# Crystals that contain germanium: band gaps

Below are the band gaps for 9 crystals that contain germanium, calculated with rSCAN as implemented in VASP. The crystal structures were relaxed beforehand with PBEsol. The mean atomic mass does not depend on the calculations at all, as it is fixed by the formula.

```
crystal       structure  mean atomic mass (u)  band gap (eV)
W3Si5Ge              Cm                  85.0           0.00
SiGe6Sn3            R3m                  82.0           0.00
SiGe2Sn             R3m                  73.0           0.00
SnGeSiC          Pmn2_1                  57.9           0.00
Rb2Ge2Br3Cl3      P-4m2                  66.2           0.57
ZrGe2N4             R3m                  41.8           1.31
Nb2GeO6           P-3m1                  39.4           1.58
Na2MgGeO4          C2/m                  25.9           3.48
GeO2           P4_12_12                  34.9           3.77
```

Crystals with a higher mean atomic mass tend to have a smaller band gap, though the trend is not strict. This does not hold for Rb2Ge2Br3Cl3 and SnGeSiC: the mean atomic mass of Rb2Ge2Br3Cl3 is higher (66.2 u compared with 57.9 u), but its band gap is larger, 0.57 eV against 0.00 eV. Averaged over the 3 entries that contain oxygen, the band gap is 2.94 eV, while the remaining crystals average 0.31 eV.